This table collects calculated mean nearest-neighbour distance and formation energy for 16 crystals of space group I4_1/amd. The method throughout is HSE06, and the program is VASP.

| crystal | mean nearest-neighbour distance (Å) | formation energy (eV/atom) |
|---|---|---|
| HfSiSe4 | 2.3433 | -0.844 |
| ZrSiSe4 | 2.3475 | -0.886 |
| HfZnN2 | 2.1784 | -1.082 |
| HfSiS4 | 2.1983 | -1.102 |
| ZrSiS4 | 2.1998 | -1.126 |
| BaCu2O2 | 1.9979 | -1.458 |
| CaHfN2 | 2.2079 | -1.589 |
| MgHfN2 | 2.1839 | -1.627 |
| BiVO4 | 1.8200 | -2.019 |
| BaLi2O2 | 1.9708 | -2.020 |
| TaBiO4 | 1.9343 | -2.129 |
| SiO2 | 1.7546 | -2.744 |
| HfGeO4 | 1.7982 | -2.757 |
| ZrSiO4 | 1.7075 | -3.342 |
| HfSiO4 | 1.7025 | -3.386 |
| ZrO2 | 2.0688 | -3.639 |

As a rule, crystals with a higher formation energy also have a larger mean nearest-neighbour distance, though the tendency is not strict. Compare HfZnN2 with CaHfN2: the formation energy of HfZnN2 is higher (-1.082 eV/atom against -1.589 eV/atom), while its mean nearest-neighbour distance is smaller (2.1784 Å against 2.2079 Å). This runs against the tendency. BiVO4 and ZrO2 likewise go against the tendency. Of the two, BiVO4 has the higher formation energy (-2.019 eV/atom, compared with -3.639 eV/atom for ZrO2), and still its mean nearest-neighbour distance of 1.8200 Å is smaller than the 2.0688 Å of ZrO2. Of the crystals listed, ZrSiSe4 has the largest mean nearest-neighbour distance, at 2.3475 Å, and HfSiO4 has the smallest mean nearest-neighbour distance, at 1.7025 Å.